### A computational survey of net spin moment per atom, Fermi velocity and degree of spin polarisation near the Fermi level in crystals of space group P4/mmm

Using VASP at the SCAN level, we have calculated the net spin moment per atom, Fermi velocity and degree of spin polarisation near the Fermi level of 9 crystals of space group P4/mmm. The results are collected in the table below. The crystal structures had previously been relaxed with PBEsol. Values of the mean atomic mass are derived from the formula rather than from the calculations.

| crystal | net moment per atom (μB) | mean Fermi velocity (×10⁵ m/s) | degree of spin polarisation (%) | mean atomic mass (u) |
|---|---|---|---|---|
| Fe2PdRu | 2.026 | 2.484 | 46.83 | 79.80 |
| Fe2PtRu | 1.953 | 2.586 | 20.61 | 101.96 |
| Fe2NiRu | 1.764 | 2.082 | 12.17 | 67.86 |
| LaMnZn2 | 0.895 | 4.214 | 9.62 | 81.15 |
| MgCrO2 | 0.781 | 4.019 | 59.58 | 27.07 |
| ScCrGa2 | 0.728 | 3.094 | 29.21 | 59.10 |
| CsVO2 | 0.713 | 2.849 | 57.14 | 53.96 |
| MgCoO2 | 0.301 | 3.531 | 73.10 | 28.81 |
| Al2CoPt | 0.220 | 7.571 | 18.45 | 76.99 |

Across the table, the degree of spin polarisation near the Fermi level spans from 9.62 % in LaMnZn2 up to 73.10 % in MgCoO2. On the whole, the data show an inverse tendency, with a lower mean atomic mass mostly found alongside a higher degree of spin polarisation near the Fermi level. One exception is Fe2PdRu relative to Fe2NiRu. The degree of spin polarisation near the Fermi level is 46.83 % for Fe2PdRu and 12.17 % for Fe2NiRu, but the mean atomic mass of Fe2PdRu, 79.80 u, is higher than the 67.86 u of Fe2NiRu. The 3 crystals that contain oxygen have a mean degree of spin polarisation near the Fermi level of 63.27 %, compared with 22.81 % for the remainder.